### Density and maximum zone-centre phonon frequency without LO shift, crystals of space group C2/m

Calculated with PET-OMat-S in UPET 0.3.1: density and maximum zone-centre phonon frequency without LO shift for 11 crystals of space group C2/m.

```
crystal     density (g/cm³)  max. phonon at Γ, no LO shift (cm⁻¹)
TiO2                   3.62                                820.19
V5SnN6                 6.61                                621.83
Ta3CrMo2N6            11.81                                620.57
Li2AlNiO4              4.01                                590.17
Ta3AlCo8              11.70                                417.95
Hf2W3Si10              9.01                                376.98
CsCu3S2                5.41                                311.60
Ni7Pd                  9.42                                298.68
CaZrNi4Ge4             6.94                                283.05
Ga2Ni3Sn2              7.90                                263.79
K2BiSbS4               4.10                                246.01
```

Sorting by maximum zone-centre phonon frequency without LO shift gives no clear trend in density. V5SnN6 and Ta3CrMo2N6 have nearly equal maximum zone-centre phonon frequency without LO shift (621.83 cm⁻¹, 620.57 cm⁻¹) but clearly different density (6.61 g/cm³, 11.81 g/cm³). Density is highest for Ta3CrMo2N6 (11.81 g/cm³) and lowest for TiO2 (3.62 g/cm³).